The table lists mean nearest-neighbour distance and elastic constant C13 for 10 crystals that contain strontium, calculated with PET-OMat-S in UPET. The mean atomic mass is not a result of the calculations, but follows directly from the chemical formula.

| crystal | structure | mean nearest-neighbour distance (Å) | mean atomic mass (u) | C13 (GPa) |
|---|---|---|---|---|
| Sr2ZrNbO6 | P4/mmm | 2.2260 | 46 | 79.93 |
| SrAs2C | R-3m | 2.1405 | 62 | 21.04 |
| Sr2VGaO6 | P4/mmm | 2.0629 | 39 | 95.37 |
| SrNiCuAs2 | I-4m2 | 2.6005 | 72 | 51.34 |
| Sr4Al3GaSi4H4 | P3m1 | 2.1223 | 39 | 23.63 |
| Sr2ZrVO6 | P4/mmm | 2.1521 | 41 | 77.39 |
| SrCaMg2H8 | P-3m1 | 1.9142 | 15 | 17.08 |
| Sr2ZrTaO6 | P4/mmm | 2.2116 | 54 | 81.78 |
| Sr2NbAlO6 | P4/mmm | 2.1026 | 39 | 96.05 |
| SrGaCO2 | P4/mmm | 2.1847 | 40 | 68.01 |

The elastic constant C13 and the mean nearest-neighbour distance vary largely independently of one another across the table. Among the 6 crystals that contain oxygen, the elastic constant C13 averages 83.09 GPa. For the remaining crystals, the average is 28.27 GPa. It should be kept in mind that these calculations say nothing about whether each crystal can actually be made. Some of them are known only on paper.